## Point defects in crystals that contain silicon: calculated outward shift of the neighbours, defect formation energy and maximum shift of a host atom

Using MACE-MPA-0 in MACE, we calculate the outward shift of the neighbours, defect formation energy and maximum shift of a host atom for each of 7 point defects in crystals that contain silicon. The table shows the values.

```json
[
  {"crystal": "Si3SnO8", "crystal structure": "Immm", "defect": "O vacancy (site 2 of 3), cell of 35 atoms", "mean outward shift of neighbours (Å)": -0.175, "defect formation energy (eV)": 4.296, "max. shift of a host atom (Å)": 0.9},
  {"crystal": "Si5Sn", "crystal structure": "P3m1", "defect": "Sn vacancy (site 1 of 2), cell of 35 atoms", "mean outward shift of neighbours (Å)": -0.565, "defect formation energy (eV)": 1.082, "max. shift of a host atom (Å)": 0.7},
  {"crystal": "SiGe", "crystal structure": "Amm2", "defect": "Ge vacancy (next to 2 Ge and 2 Si), −1.2% biaxial strain in the (100) plane, cell of 31 atoms", "mean outward shift of neighbours (Å)": -0.296, "defect formation energy (eV)": 2.289, "max. shift of a host atom (Å)": 0.4},
  {"crystal": "NiPdSi2", "crystal structure": "Pmn2_1", "defect": "Si-on-Ni antisite, cell of 32 atoms", "mean outward shift of neighbours (Å)": 0.062, "defect formation energy (eV)": 2.157, "max. shift of a host atom (Å)": 0.2},
  {"crystal": "W2MoSi5Ge", "crystal structure": "Cm", "defect": "Si vacancy (next to 3 Ge, 1 Mo, 2 Si and 4 W), cell of 26 atoms", "mean outward shift of neighbours (Å)": -0.023, "defect formation energy (eV)": 1.676, "max. shift of a host atom (Å)": 0.2},
  {"crystal": "NbInSi2O8", "crystal structure": "I-4m2", "defect": "Si vacancy (site 2 of 2), cell of 35 atoms", "mean outward shift of neighbours (Å)": 0.064, "defect formation energy (eV)": 13.354, "max. shift of a host atom (Å)": 0.2},
  {"crystal": "MnPd5Si", "crystal structure": "P4/mmm", "defect": "Mn-on-Si antisite, cell of 28 atoms", "mean outward shift of neighbours (Å)": 0.061, "defect formation energy (eV)": 2.787, "max. shift of a host atom (Å)": 0.1}
]
```

We see maximum shift of a host atom and outward shift of the neighbours move in opposite directions in most rows: a crystal with a larger maximum shift of a host atom usually has a smaller outward shift of the neighbours. The Si vacancy in NbInSi2O8 and the Mn-on-Si antisite in MnPd5Si go against this tendency: the Si vacancy in NbInSi2O8 has the larger maximum shift of a host atom (0.2 Å against 0.1 Å), yet its outward shift of the neighbours is larger, 0.064 Å against 0.061 Å. The O vacancy in Si3SnO8 has the largest maximum shift of a host atom in the table, 0.9 Å, and the Mn-on-Si antisite in MnPd5Si has the smallest maximum shift of a host atom, 0.1 Å.